## A comparison of minimum direct gaps in crystals that contain gallium

In the following table, 7 crystals that contain gallium are compared by their minimum direct gaps. These values come from calculations with HSE06@PBE in GPAW 26.7.0. Before these calculations, the crystal structures were relaxed with PBEsol, which is another method. The mean atomic mass does not come from the calculations, since it is fixed by the chemical formula.

| crystal | structure | mean atomic mass (u) | minimum direct gap (eV) |
|---|---|---|---|
| BaCaGa4O8 | Imm2 | 42 | 4.907 |
| YGaO3 | P3m1 | 41 | 2.925 |
| GaAgTe2 | I-42d | 108 | 1.101 |
| Al5Ga2As7 | C2 | 57 | 2.249 |
| Al2GaIn2As5 | C2 | 73 | 1.438 |
| Ca2TaGaN4 | P4mm | 48 | 2.456 |
| GaAuO3 | Cc | 63 | 2.769 |

The minimum direct gap ranges from 1.101 eV for GaAgTe2 up to 4.907 eV for BaCaGa4O8. Crystals with a higher mean atomic mass mostly have a smaller minimum direct gap, although this is a tendency and not a strict rule. BaCaGa4O8 departs from this tendency: its mean atomic mass is higher than that of YGaO3 (42 u against 41 u), yet its minimum direct gap is larger (4.907 eV against 2.925 eV).